Crystals that contain tin: mean nearest-neighbour distance and density

We calculated the mean nearest-neighbour distance and density of 18 crystals that contain tin with r2SCAN+rVV10, using VASP, and collected the results in the table below. The mean atomic mass needs no calculation of this kind, since the formula fixes it.

| crystal | structure | mean nearest-neighbour distance (Å) | density (g/cm³) | mean atomic mass (u) |
|---|---|---|---|---|
| Ta6SnPb | Pm-3 | 2.719 | 15.63 | 176.5 |
| SnS | zinc blende | 2.791 | 3.74 | 75.4 |
| Li2MgSnS4 | Pc | 2.407 | 2.69 | 35.6 |
| SnSb2TeSe3 | P1 | 2.883 | 6.01 | 103.8 |
| MgSnSe2 | P4/nmm | 2.710 | 4.33 | 75.2 |
| GeSnSe2 | Pmc2_1 | 2.602 | 5.73 | 87.3 |
| Ge2Sn2Te2SeS | Pm | 2.653 | 5.64 | 93.6 |
| ZnSnS2 | P-6m2 | 2.415 | 3.80 | 62.1 |
| SiSn7 | P-43m | 2.714 | 5.43 | 107.4 |
| WMoSn2Se8 | Imm2 | 2.633 | 6.86 | 95.7 |
| ReSnSe4 | P2/m | 2.562 | 7.27 | 103.5 |
| Si5Sn | P2_1/m | 2.380 | 3.24 | 43.2 |
| MgSn2S3 | Immm | 2.703 | 4.47 | 59.7 |
| Sn3TeSe2 | C2/c | 2.987 | 6.24 | 106.9 |
| SnPbF4 | P4/nmm | 2.276 | 7.15 | 67.0 |
| SnPHO3 | Cc | 1.588 | 4.00 | 33.1 |
| TiTaSn2O6 | Pmm2 | 2.001 | 7.22 | 56.2 |
| Sn4Te3S | Cmc2_1 | 2.790 | 6.01 | 111.2 |

For the mean nearest-neighbour distance, the range runs from 1.588 Å for SnPHO3 up to 2.987 Å for Sn3TeSe2. Broadly speaking, the crystals whose mean nearest-neighbour distance is larger are also the ones whose mean atomic mass is higher.

The trend does not hold for MgSnSe2 and ReSnSe4. The mean nearest-neighbour distance is 2.710 Å for MgSnSe2 and 2.562 Å for ReSnSe4, while the mean atomic mass is 75.2 u for MgSnSe2, which is lower than the 103.5 u of ReSnSe4. We see this again when comparing SnS with SiSn7. The mean nearest-neighbour distance is 2.791 Å for SnS and 2.714 Å for SiSn7, and the mean atomic mass is 75.4 u and 107.4 u respectively, so SnS combines the larger mean nearest-neighbour distance with the lower mean atomic mass of the two. With mean nearest-neighbour distances of 2.719 Å and 2.703 Å, Ta6SnPb and MgSn2S3 are almost level, but the mean atomic mass separates them clearly: 176.5 u against 59.7 u.